Calculations with PBEsol, performed in GPAW, yield the density of states near the Fermi level and outward shift of the neighbours of the 9 carbon vacancies listed below.

```
crystal     crystal structure                                               defect  DOS within 0.4 eV of the Fermi level (states/eV per atom)  mean outward shift of neighbours (Å)
TiTaC                    P3m1                          C vacancy, cell of 26 atoms                                                      0.744                                 0.069
TaNbC                    P3m1                          C vacancy, cell of 26 atoms                                                      0.498                                 0.044
InC                 rock salt                          C vacancy, cell of 31 atoms                                                      0.483                                 0.070
WSiC2                    P3m1   C vacancy (next to 1 Si and 3 W), cell of 31 atoms                                                      0.334                                −0.176
Ta3NbC4                I4/mmm  C vacancy (next to 1 Nb and 5 Ta), cell of 31 atoms                                                      0.325                                 0.040
Ga13C2                   R-3m                          C vacancy, cell of 29 atoms                                                      0.283                                −0.259
Si5C                    P-6m2                          C vacancy, cell of 35 atoms                                                      0.225                                −0.213
Si6GeSn2C7               P3m1            C vacancy (site 7 of 7), cell of 47 atoms                                                      0.190                                −0.065
Si3C                     P3m1                          C vacancy, cell of 35 atoms                                                      0.175                                −0.235
```

Of all crystals listed, the C vacancy in InC has the largest outward shift of the neighbours (0.070 Å) and the C vacancy in Ga13C2 the smallest (−0.259 Å). Crystals with a larger outward shift of the neighbours tend to have a higher density of states near the Fermi level as well. An exception is the C vacancy in Si6GeSn2C7 compared with the C vacancy in Ga13C2. Although the C vacancy in Si6GeSn2C7 has the larger outward shift of the neighbours, −0.065 Å against −0.259 Å, its density of states near the Fermi level of 0.190 states/eV per atom is lower than the 0.283 states/eV per atom of the C vacancy in Ga13C2. The mean outward shift of the neighbours is 0.051 Å over the 3 crystals that contain tantalum and −0.146 Å over the remaining ones.